**Calculated maximum atomic spin moment and density of states near the Fermi level for films that contain arsenic**

This table covers 6 films that contain arsenic. Its columns hold the maximum atomic spin moment and density of states near the Fermi level, which we obtain from LDA calculations in GPAW. All structures here are relaxed beforehand with PBEsol.

```
crystal,crystal structure,film,max. spin moment of an atom (μB),DOS within 0.2 eV of the Fermi level (states/eV per atom)
SrCo2As2(101),I4/mmm,3.7 Å,0.65,1.05
BaFe2AsP(100),I4mm,3.8 Å,1.92,0.95
CaFe2As2(100),I4/mmm,7.9 Å,1.59,0.92
RbFe2As2(101),I4/mmm,10.7 Å,1.99,0.90
Fe2As(001),P4/nmm,5.8 Å,2.24,0.77
LiMnAs(100),P4/nmm,9.6 Å,2.75,0.59
```

LiMnAs(100) has the largest maximum atomic spin moment in the table, 2.75 μB, and SrCo2As2(101) has the smallest maximum atomic spin moment, 0.65 μB. Where the density of states near the Fermi level is higher, the maximum atomic spin moment tends to be smaller. The tendency fails for BaFe2AsP(100) against CaFe2As2(100): the density of states near the Fermi level of BaFe2AsP(100) is higher (0.95 states/eV per atom versus 0.92 states/eV per atom), and still its maximum atomic spin moment is larger (1.92 μB versus 1.59 μB).